Volume per atom, Young's modulus and elastic constant C11 of crystals of two elements

Using UPET 0.3.1 at the PET-OMat-S level, we calculated the volume per atom, Young's modulus and elastic constant C11 of 6 crystals of two elements. The values are listed below. The mean atomic mass is determined by the formula and does not depend on the calculations.

\begin{tabular}{lrrrr}
\hline
crystal & mean atomic mass (u) & volume per atom (Å³) & Young's modulus (GPa) & C11 (GPa) \\
\hline
NiIr (P-3m1) & 125.46 & 12.99 & 284.68 & 455.6 \\
CoRh (P3m1) & 80.92 & 12.71 & 281.42 & 373.6 \\
FePd (WC type) & 81.13 & 13.86 & 160.50 & 238.0 \\
Au2Bi (cubic Laves) & 200.97 & 21.97 & 74.22 & 134.9 \\
BaSi2 (P4\_332) & 64.50 & 25.88 & 59.70 & 71.1 \\
PrTl3 (Cu3Au type) & 188.51 & 28.87 & 37.53 & 52.3 \\
\hline
\end{tabular}

At the top of the range for Young's modulus is NiIr, with 284.68 GPa. At the bottom is PrTl3, with 37.53 GPa. The order of the crystals by elastic constant C11 and by Young's modulus is identical throughout the table.